# Maximum shift of a host atom and defect formation energy of point defects in crystals that contain magnesium

The table below lists the maximum shift of a host atom and defect formation energy of 12 point defects in crystals that contain magnesium, as calculated with MACE-MPA-0 in MACE 0.3.16.

\begin{tabular}{lrrrr}
\hline
crystal & crystal structure & defect & max. shift of a host atom (Å) & defect formation energy (eV) \\
\hline
MgZn3O4 & Cm & Mg vacancy (site 1 of 2), cell of 31 atoms & 0.33 & 6.93 \\
MgNbPt2 & P4/mmm & Nb vacancy, cell of 31 atoms & 0.12 & 2.31 \\
Mg2In3Ag3 & P-6m2 & Ag-on-Mg antisite (site 2 of 2), cell of 24 atoms & 0.06 & 0.38 \\
MgCdSe2 & I-42d & Cd-on-Mg antisite, cell of 32 atoms & 0.08 & 1.27 \\
MgCuP & Pnma & Cu vacancy, cell of 23 atoms & 0.15 & 0.35 \\
SrMg2FeH8 & P-3m1 & H vacancy (next to 1 Fe), cell of 35 atoms & 0.09 & 1.00 \\
Mg3BiSb & P3m1 & Bi interstitial, −0.8\% biaxial strain in the (0001) plane, cell of 46 atoms & 0.22 & 1.89 \\
MgZn2O3 & Cmc2\_1 & Zn-on-Mg antisite, cell of 24 atoms & 0.03 & 2.37 \\
Mg14SnSb & Amm2 & Sn-on-Mg antisite (site 1 of 7), cell of 32 atoms & 0.02 & -0.39 \\
Mg3Zn2CdO6 & Cm & O vacancy (site 6 of 6), cell of 23 atoms & 0.74 & 3.99 \\
Mg3FeB8 & Cmmm & Mg vacancy (site 1 of 2), cell of 23 atoms & 0.12 & 1.65 \\
MgZn3HgS5 & R3m & Zn vacancy (site 1 of 3), cell of 29 atoms & 0.30 & 3.63 \\
\hline
\end{tabular}

- The maximum shift of a host atom is largest for the O vacancy in Mg3Zn2CdO6, at 0.74 Å, and smallest for the Sn-on-Mg antisite in Mg14SnSb, at 0.02 Å.
- As the maximum shift of a host atom increases, the defect formation energy mostly increases too.
- The Cu vacancy in MgCuP and the Zn-on-Mg antisite in MgZn2O3 form an exception: with maximum shift of a host atom values of 0.15 Å and 0.03 Å, the defect formation energy of the Cu vacancy in MgCuP (0.35 eV) is lower than that of the Zn-on-Mg antisite in MgZn2O3 (2.37 eV).
- A mean maximum shift of a host atom of 0.35 Å is found for the 4 crystals that contain zinc, compared with 0.11 Å for the rest.

The energies listed are for neutral defects, where atoms are exchanged with the pure elements.